## Comparison of crystals that contain tellurium by calculated density and shear modulus

Listed below are the density and shear modulus of 9 crystals that contain tellurium, as calculated with MACE-MPA-0 in MACE.

| crystal | structure | density (g/cm³) | shear modulus (GPa) |
|---|---|---|---|
| ZnCu2GeTe4 | Ama2 | 5.68 | 18 |
| TlAgTe | Pnma | 8.28 | 8 |
| Zn12Te10SeS | P1 | 5.29 | 21 |
| Be3CdTe3Se | Pmm2 | 5.10 | 32 |
| MgZnCdTeSe2 | Cmc2_1 | 4.65 | 18 |
| Mg3Cd2Hg5TeSeS8 | Pm | 5.39 | 15 |
| MnGe3Te4 | Cmmm | 6.12 | 29 |
| Mn2TeSe | P-4m2 | 4.44 | 14 |
| MnCdTe2 | R-3m | 6.56 | 19 |

When the crystals are compared by density, no consistent pattern in the shear modulus emerges.